**Sheets that contain vanadium: maximum atomic spin moment and density of states near the Fermi level**

The numbers below are calculated, not measured. They give maximum atomic spin moment and density of states near the Fermi level for 6 sheets that contain vanadium, from PBE runs in GPAW. All crystal structures come from an earlier relaxation with PBE+D3(BJ).

```
crystal          form  max. spin moment of an atom (μB)  DOS within 0.2 eV of the Fermi level (states/eV per atom)
VSe2         2 layers                               0.3                                                        0.7
VSnSe3S  single layer                               0.9                                                        0.5
VSn2S6   single layer                               1.0                                                        0.4
VSbSe4   single layer                               1.1                                                        0.7
HfVSe4   single layer                               1.2                                                        0.4
VMn3O8       2 layers                               2.8                                                        0.3
```

Crystals with a higher density of states near the Fermi level mostly have a smaller maximum atomic spin moment. It's a tendency, not a rule. It doesn't hold for every pair. VSbSe4 has a density of states near the Fermi level of 0.7 states/eV per atom and VSnSe3S one of 0.5 states/eV per atom. Still, the maximum atomic spin moment of VSbSe4 (1.1 μB) is larger than that of VSnSe3S (0.9 μB).